This memo covers 9 crystals of space group P6_3mc that contain antimony. Their volume per atom and formation energy come from PBE calculations run in VASP 6.6.1 and are given in the table that follows. Do not count the mean atomic mass among the computed results. It is fixed by the formula.

| crystal | volume per atom (Å³) | formation energy (eV/atom) | mean atomic mass (u) |
|---|---|---|---|
| VSbC2 | 14.1 | 0.78 | 49.2 |
| NbSbC2 | 20.4 | 0.65 | 59.7 |
| TbTmNiSb2 | 23.9 | −0.96 | 126.0 |
| MgIn2SbP | 26.9 | −0.16 | 81.3 |
| CaIn2SbP | 29.2 | −0.48 | 84.5 |
| AlGa2Sb3 | 30.1 | −0.15 | 88.6 |
| SrIn2SbP | 31.0 | −0.51 | 94.0 |
| Ga2InSb3 | 32.2 | −0.12 | 103.3 |
| BaIn2SbP | 33.1 | −0.51 | 103.9 |

Of the crystals listed, VSbC2 has the highest formation energy (0.78 eV/atom) and TbTmNiSb2 has the lowest formation energy (−0.96 eV/atom). Sorting by formation energy and by mean atomic mass gives broadly opposite orders, since crystals with a higher formation energy tend to have a lower mean atomic mass. When Ga2InSb3 and CaIn2SbP are compared, the tendency is reversed: Ga2InSb3 has the higher formation energy, −0.12 eV/atom against −0.48 eV/atom, yet its mean atomic mass is higher, 103.3 u against 84.5 u.

Be aware that PBE usually overestimates volumes a little, so the densities come out slightly low. These results do not establish that each crystal can be made. Some of them exist only as calculated structures.